Band gaps of crystals that contain tin from calculation

Using GPAW 26.7.0, we computed the band gaps of 13 crystals that contain tin at the PBE0@PBE level. The results are listed in the table. The crystal structures used in these calculations had been relaxed beforehand with PBEsol. The mean atomic mass listed in the table is not a calculated quantity but follows directly from the chemical formula.

| crystal | structure | mean atomic mass (u) | band gap (eV) |
|---|---|---|---|
| Ge2SnTe2Se | P3m1 | 99.69 | 1.01 |
| Sn3N4 | I-43d | 58.88 | 1.59 |
| BeSnAs2 | I-42d | 69.39 | 1.81 |
| PtSnS4 | Imma | 73.67 | 2.26 |
| SnS2 | Fd-3m | 60.94 | 2.67 |
| CdSnO3 | C2/m | 55.82 | 2.92 |
| SiGeSnPbO8 | P2 | 46.22 | 3.22 |
| SnO2 | P4_2/mnm | 50.24 | 3.47 |
| SrSnO3 | I4/mcm | 50.87 | 4.21 |
| HfSiSn2O8 | Pmmm | 47.67 | 4.24 |
| Ba2Zr3HfSn2O12 | Cm | 57.81 | 4.93 |
| SnSiO4 | C222_1 | 35.13 | 5.61 |
| Si3SnO8 | Pmmm | 27.58 | 5.82 |

Values of the band gap span the interval between 1.01 eV, found for Ge2SnTe2Se, and 5.82 eV, found for Si3SnO8. A higher mean atomic mass is, for most of the crystals, accompanied by a smaller band gap. This trend is not without exceptions. Ba2Zr3HfSn2O12 has a higher mean atomic mass than SiGeSnPbO8 (57.81 u against 46.22 u), yet its band gap is larger (4.93 eV against 3.22 eV). A further exception concerns PtSnS4 and Sn3N4: PtSnS4 has the higher mean atomic mass (73.67 u against 58.88 u), yet its band gap of 2.26 eV is larger than the 1.59 eV found for Sn3N4. The 8 crystals that contain oxygen have a mean band gap of 4.30 eV, compared with 1.87 eV for the remaining crystals.